### Point defects in crystals that contain lithium compared by maximum shift of a host atom and density of states near the Fermi level

Listed are 8 point defects in crystals that contain lithium together with their maximum shift of a host atom and density of states near the Fermi level. The values were calculated in GPAW 26.7.0 with r2SCAN.

| crystal | crystal structure | defect | max. shift of a host atom (Å) | DOS within 0.4 eV of the Fermi level (states/eV per atom) |
|---|---|---|---|---|
| Li2GaRh | F-43m | Rh-on-Ga antisite, cell of 32 atoms | 0.0 | 0.40 |
| Li2AlAg | F-43m | Ag-on-Li antisite (next to 4 Al and 4 Li), cell of 32 atoms | 0.0 | 0.31 |
| Li2Ga2SiGe | P-4m2 | Ge-on-Ga antisite, cell of 24 atoms | 0.0 | 0.17 |
| Li2AuGe | F-43m | Au-on-Li antisite (next to 4 Ge and 4 Li), cell of 32 atoms | 0.1 | 0.22 |
| Li3Ag | Fm-3m | Li-on-Ag antisite, cell of 32 atoms | 0.1 | 0.35 |
| Li3Pb | Fm-3m | Li vacancy (next to 8 Li), cell of 31 atoms | 0.1 | 0.34 |
| LiGa | Fd-3m | Ga vacancy, cell of 31 atoms | 0.6 | 0.15 |
| Li | bcc | Li interstitial, cell of 33 atoms | 1.2 | 0.43 |

The maximum shift of a host atom does not appear to follow the density of states near the Fermi level in any systematic way for the crystals listed here.